### Films with (110) faces: minimum direct gap and surface energy relative to the bulk and H2

Each of the 7 films with (110) faces below appears with its minimum direct gap and surface energy relative to the bulk and H2. The values come from calculations with PBEsol in VASP.

```
crystal    crystal structure              film  minimum direct gap (eV)  surface energy against bulk and H2 (J/m²)
SiC(110)         zinc blende   6.2 Å, H-capped                    2.334                                     -0.032
Ge(110)              diamond   6.0 Å, H-capped                    1.455                                      0.332
SnC(110)         zinc blende   5.3 Å, H-capped                    2.485                                     -0.222
C(110)               diamond   3.8 Å, H-capped                    2.781                                     -0.781
SiGe(110)        zinc blende   5.9 Å, H-capped                    1.446                                      0.239
Si(110)                 Ia-3   9.3 Å, H-capped                    0.374                                      0.168
Sn(110)              diamond  11.6 Å, H-capped                    0.301                                      0.482
```

The minimum direct gap ranges from 0.301 eV for Sn(110) to 2.781 eV for C(110). On the whole, the minimum direct gap falls as the surface energy relative to the bulk and H2 rises: where the surface energy relative to the bulk and H2 is higher, the minimum direct gap is mostly smaller. Compare Ge(110) with Si(110): the surface energy relative to the bulk and H2 of Ge(110), 0.332 J/m², exceeds that of Si(110), 0.168 J/m², yet the minimum direct gap of Ge(110), 1.455 eV, is larger than the 0.374 eV of Si(110). Averaged over the 3 crystals that contain carbon, the minimum direct gap comes to 2.533 eV, compared with 0.894 eV for the rest.